This entry gives bulk modulus and shear modulus for 12 crystals of three elements. The values come from PBEsol calculations in the unnamed code. The column for mean atomic mass is not computed. It is taken from the chemical formula.

| crystal | mean atomic mass (u) | bulk modulus (GPa) | shear modulus (GPa) |
|---|---|---|---|
| TaNbN2 (Amm2) | 75.47 | 352.3 | 221 |
| Li2NbF6 (P-31m) | 24.53 | 60.1 | 34 |
| TiIn3C3 (P6_3/mmc) | 61.19 | 108.6 | 37 |
| Si3Sn3N8 (Cc) | 39.46 | 152.6 | 66 |
| Ti3TaSi4 (Pmm2) | 54.61 | 158.6 | 93 |
| TiTaSi4 (F222) | 56.86 | 174.3 | 131 |
| LuIn3C3 (P6_3/mmc) | 79.35 | 124.0 | 80 |
| InAgO2 (R-3m) | 63.67 | 124.1 | 32 |
| SrTiO3 (R3m) | 36.70 | 158.1 | 69 |
| MgCd2O3 (P3m1) | 49.52 | 106.6 | 21 |
| Si3Ge3N8 (Cc) | 29.59 | 198.9 | 107 |
| Ti3MoSi4 (Pmm2) | 43.99 | 159.6 | 79 |

A higher bulk modulus mostly goes with a higher shear modulus in this table. An example that breaks the trend is Si3Sn3N8, whose bulk modulus of 152.6 GPa is higher than the 124.0 GPa of LuIn3C3, but whose shear modulus of 66 GPa is lower than the 80 GPa of LuIn3C3. InAgO2 against TiIn3C3 is likewise an exception. Bulk modulus: 124.1 GPa for InAgO2, 108.6 GPa for TiIn3C3. Shear modulus: 32 GPa for InAgO2, 37 GPa for TiIn3C3. So InAgO2 has the higher bulk modulus but the lower shear modulus. Split the table by whether the crystals contain nitrogen. The 3 that do have a mean bulk modulus of 234.6 GPa. The others average 130.4 GPa.